### Crystals that contain niobium: calculated volume per atom and minimum direct gap

Below are volume per atom and minimum direct gap of 6 crystals that contain niobium. They come from TM calculations run in VASP 6.6.1. The mean atomic mass column is derived from the formula alone.

```
crystal   structure  volume per atom (Å³)  minimum direct gap (eV)  mean atomic mass (u)
LaNbSe4      I4_1/a                  28.1                    0.900                    91
Ta3NbO10         Cm                  13.9                    1.994                    57
LaNbS4       I4_1/a                  24.6                    1.417                    60
LaNbO4       I4_1/a                  14.0                    4.336                    49
KNbO3           R3m                  13.1                    3.392                    36
NbAgN2         R-3m                  13.3                    0.910                    57
```

The minimum direct gap ranges from 0.900 eV for LaNbSe4 to 4.336 eV for LaNbO4. On the whole, the mean atomic mass drops as the minimum direct gap rises. One exception involves LaNbS4 and NbAgN2. Of the two, LaNbS4 has the larger minimum direct gap, 1.417 eV to 0.910 eV. Its mean atomic mass, at 60 u, is higher than the 57 u of NbAgN2. The mean minimum direct gap is 3.241 eV among the 3 crystals that contain oxygen. It is 1.076 eV among the others. Consider LaNbSe4 and NbAgN2. Their minimum direct gap is almost equal, at 0.900 eV and 0.910 eV. Their mean atomic mass is not, at 91 u and 57 u. In the series LaNbO4 4.336 eV, LaNbS4 1.417 eV, LaNbSe4 0.900 eV, one element moves down a group. The minimum direct gap falls at each step.